For 20 crystals of three elements, the band gaps were calculated with r2SCAN+D4 in VASP. The values are collected in the following table. The crystal structures used in these calculations had previously been relaxed with PBE+D3(BJ). The mean atomic mass requires no calculation, since it is determined by the formula alone.

| crystal | band gap (eV) | mean atomic mass (u) |
|---|---|---|
| LiIO4 (I4_1/a) | 2.17 | 32.97 |
| AlInO2 (P4/mmm) | 0.00 | 43.45 |
| AlB2As3 (P-3m1) | 0.00 | 45.56 |
| InB2As3 (P-6m2) | 0.00 | 60.20 |
| AlB5Sb6 (P-6m2) | 0.00 | 67.63 |
| GaIn3S4 (P3m1) | 1.26 | 67.80 |
| Ga3InSe4 (P3m1) | 0.99 | 79.98 |
| Sb4Se3S3 (Pmn2_1) | 1.08 | 82.01 |
| InAuO2 (P4mm) | 0.00 | 85.95 |
| BiClO (P4/nmm) | 3.04 | 86.81 |
| CuTe2Br (P2_1/c) | 0.77 | 99.66 |
| Ca4BiI5 (I4/mmm) | 2.03 | 100.38 |
| Sb2TeSe2 (R3m) | 0.29 | 105.81 |
| Hg3SeS2 (C2) | 1.12 | 124.14 |
| LaSbTe4 (P-6m2) | 0.00 | 128.51 |
| BiSb3Te6 (Pm) | 0.16 | 133.99 |
| Hg2PI (R3m) | 0.00 | 139.76 |
| BiSbTe3 (R3m) | 0.25 | 142.71 |
| BiSbTe3 (Cm) | 0.27 | 142.71 |
| AuTeI (P2_1/c) | 0.98 | 150.49 |

The mean atomic mass of Ga3InSe4 is 79.98 u and that of AuTeI is 150.49 u, a clear difference, even though their band gap is nearly equal at 0.99 eV and 0.98 eV. Here the mean atomic mass varies without clear regard to the band gap. Averaged over the 3 crystals that contain boron, the band gap is 0.00 eV. For the remaining crystals the mean is 0.85 eV.